Films with (100) faces: density of states near the Fermi level and work function

Using Quantum ESPRESSO 7.5 with PBE, we calculated the density of states near the Fermi level and work function of 12 films with (100) faces. The results are tabulated here.

```
crystal,crystal structure,film,DOS within 0.2 eV of the Fermi level (states/eV per atom),work function (eV)
Zr10Zn3Cu2(100),–,"8 Å, Cu at the surface",1.20,3.57
TiMo3CN(100),Imm2,8.5 Å,0.79,3.91
Hf2TiNbSi4(100),–,"7 Å, Nb at the surface",0.67,3.92
Nb2Mo3(100),C2/m,6.5 Å,1.21,4.05
TiW2(100),Fmmm,9.5 Å,1.18,4.08
Mn2Al5(100),P4/mbm,8.8 Å,0.54,4.10
TiVGe2(100),Immm,5.3 Å,1.09,4.18
Ti3Al10Ru2(100),–,"11 Å, Ru at the surface",0.73,4.34
ScTaRu2Si2(100),Pmn2_1,8.0 Å,0.75,4.35
Al5Co2(100),C2/m,8.4 Å,0.42,4.36
FeCoB2(100),Pmn2_1,9.0 Å,0.61,4.98
Co2SeC(100),Pmn2_1,8.3 Å,0.52,5.13
```

A higher density of states near the Fermi level mostly goes with a smaller work function, though not in every case. An exception is TiVGe2(100), whose density of states near the Fermi level of 1.09 states/eV per atom exceeds that of Hf2TiNbSi4(100) (0.67 states/eV per atom), yet whose work function (4.18 eV) is larger than that of Hf2TiNbSi4(100) (3.92 eV). A further exception is ScTaRu2Si2(100): its density of states near the Fermi level of 0.75 states/eV per atom is higher than the 0.54 states/eV per atom of Mn2Al5(100), yet its work function of 4.35 eV is larger than that of Mn2Al5(100) (4.10 eV). The largest work function in the table belongs to Co2SeC(100) (5.13 eV), the smallest to Zr10Zn3Cu2(100) (3.57 eV). A mean work function of 4.82 eV is found for the 3 crystals that contain cobalt. The remaining crystals average 4.06 eV.